### Values of formation energy and transverse speed of sound across crystals of space group C2/m

We report the calculated formation energy and transverse speed of sound of 15 crystals of space group C2/m. All values come from SevenNet-l3i5 runs in SevenNet 0.13.0.

| crystal | formation energy (eV/atom) | transverse speed of sound (km/s) |
|---|---|---|
| CaCdF4 | -3.11 | 2.619 |
| HfSnO4 | -2.55 | 2.520 |
| Ta8Ag2O21 | -2.52 | 2.675 |
| Li2Al3AgO6 | -2.34 | 2.817 |
| La2YAu3O6 | -2.21 | 1.602 |
| Ba2PbBiO6 | -1.77 | 2.335 |
| Zr2HfN3 | -1.75 | 3.663 |
| ZrTi2VN4 | -1.53 | 4.613 |
| GaBiO3 | -1.39 | 1.545 |
| Ti4Cr3N7 | -1.18 | 3.876 |
| TiSn3Se4S4 | -0.55 | 1.866 |
| Mn4FeNiB4 | -0.35 | 3.408 |
| Zn13Cr | -0.01 | 1.715 |
| Ta2Br | 0.08 | 1.274 |
| Co3Cu2 | 0.10 | 2.918 |

At the extremes of formation energy lie Co3Cu2, with 0.10 eV/atom, and CaCdF4, with -3.11 eV/atom. No consistent trend connects the formation energy with the transverse speed of sound here. Crystals that contain oxygen, 6 in number, average -2.13 eV/atom in formation energy, while the rest average -0.92 eV/atom.